The following table gathers 17 crystals of three elements. For each of them, the volume per atom, density, maximum zone-centre phonon frequency without LO shift and Young's modulus were obtained by calculation with SevenNet-l3i5 in SevenNet 0.13.0.

| crystal | structure | volume per atom (Å³) | density (g/cm³) | max. phonon at Γ, no LO shift (cm⁻¹) | Young's modulus (GPa) |
|---|---|---|---|---|---|
| TaNbC2 | P4/mmm | 11.3 | 10.910 | 528.23 | 414.5 |
| Hf2Ta3C5 | R-3m | 11.7 | 13.589 | 664.81 | 413.2 |
| TaCrC2 | R-3m | 9.9 | 10.788 | 616.93 | 347.2 |
| Sc2AlN3 | P-3m1 | 10.5 | 4.208 | 783.63 | 267.4 |
| TaSi2C3 | Imm2 | 11.6 | 6.498 | 716.99 | 186.4 |
| YNbO4 | P2/c | 12.7 | 5.369 | 771.58 | 155.5 |
| Al2CoCu2 | R3m | 12.9 | 6.192 | 414.89 | 146.2 |
| Mg4Ta2O9 | P321 | 11.5 | 5.803 | 797.63 | 115.6 |
| HfCd2O4 | Pbam | 13.4 | 8.286 | 635.85 | 114.7 |
| MnCoTe2 | Pmma | 17.5 | 8.773 | 231.46 | 110.5 |
| Al2CoAg | P4/mmm | 14.1 | 6.519 | 341.83 | 92.4 |
| Al4SbAs3 | Amm2 | 25.5 | 3.703 | 345.73 | 73.5 |
| Al2TeC | R3m | 18.5 | 4.337 | 623.04 | 71.5 |
| La2AsO2 | I4/mmm | 21.1 | 6.065 | 455.40 | 70.9 |
| FeBiCl | Pmn2_1 | 21.7 | 7.642 | 314.03 | 36.4 |
| ZnGeH6 | R-3 | 10.3 | 2.901 | 1560.90 | 34.9 |
| Na3AsSe3 | R3c | 26.5 | 3.412 | 228.46 | 16.5 |

The Young's modulus spans a range from 16.5 GPa for Na3AsSe3 up to 414.5 GPa for TaNbC2. A larger volume per atom mostly goes together with a lower Young's modulus in this table, although some crystals depart from this. One departure from the rule is found in Al2CoCu2, whose volume per atom of 12.9 Å³ is larger than the 10.3 Å³ of ZnGeH6, while its Young's modulus of 146.2 GPa is higher than the 34.9 GPa of ZnGeH6. Among the 5 crystals that contain tantalum, the mean Young's modulus is 295.4 GPa. The remaining crystals have a mean of 99.2 GPa. For TaNbC2 the volume per atom is 11.3 Å³, for Mg4Ta2O9 it is 11.5 Å³, hardly different. The Young's modulus of the two, 414.5 GPa and 115.6 GPa, differs clearly.